Mean nearest-neighbour distance, density and minimum direct gap for elemental crystals

The table lists 10 elemental crystals. For each, it gives the mean nearest-neighbour distance, density and minimum direct gap. The values were calculated with r2SCAN+rVV10 in VASP.

| crystal | structure | mean nearest-neighbour distance (Å) | density (g/cm³) | minimum direct gap (eV) |
|---|---|---|---|---|
| C | diamond | 1.542 | 3.5 | 5.84 |
| Si | diamond | 2.352 | 2.3 | 2.75 |
| S | P3_121 | 2.066 | 2.2 | 2.55 |
| S | P3_221 | 2.066 | 2.2 | 2.55 |
| B | R-3m | 1.720 | 2.5 | 1.97 |
| Br | Cmce | 2.360 | 4.3 | 1.64 |
| Si | P6_3/mmc | 2.347 | 2.3 | 1.38 |
| Se | P3_221 | 2.391 | 4.9 | 1.21 |
| Ge | P4_32_12 | 2.475 | 5.9 | 0.76 |
| Te | P3_121 | 2.857 | 6.2 | 0.31 |

We saw a tendency in the table. Where the minimum direct gap was larger, the density was mostly lower. The tendency failed for C and S (P3_121). C had a larger minimum direct gap (5.84 eV against 2.55 eV). But its density of 3.5 g/cm³ was higher than the 2.2 g/cm³ of S (P3_121).